## Calculated formation energy, transverse speed of sound and density for crystals of space group F-43m

The table lists formation energy, transverse speed of sound and density for 15 crystals of space group F-43m. All values are calculated with SevenNet-0 in SevenNet.

```
crystal    formation energy (eV/atom)  transverse speed of sound (km/s)  density (g/cm³)
YHfNi4                         -0.415                              1.97            9.598
ZrMnAlCo                       -0.398                              2.09            6.721
VMnAlCo                        -0.392                              1.97            6.547
TiNbRhMo                       -0.439                              1.78            8.858
Mg4SiSnO8                      -2.501                              4.16            4.118
MgZnGa4O8                      -1.988                              3.43            5.452
TaNbCo4                        -0.216                              2.23           11.046
MgIn2N2F2                      -0.909                              2.19            5.060
TaNbMn4                        -0.227                              1.55           10.283
TiNbRuMo                       -0.427                              1.82            8.841
MgSc4ZnO8                      -3.130                              4.04            3.845
Al4CdCuO8                      -2.377                              3.36            4.724
TaNbMo4                        -0.112                              1.60           10.486
V4GaTe8                        -0.354                              1.36            6.022
TaNbW2                         -0.208                              1.62           15.613
```

Mostly, a crystal with a higher transverse speed of sound has a lower formation energy. For TaNbCo4 the transverse speed of sound is higher than for TiNbRhMo (2.23 km/s, 1.78 km/s), but the formation energy is higher (-0.216 eV/atom, -0.439 eV/atom). Mean transverse speed of sound: 3.75 km/s for the 4 crystals that contain oxygen, 1.83 km/s for the rest.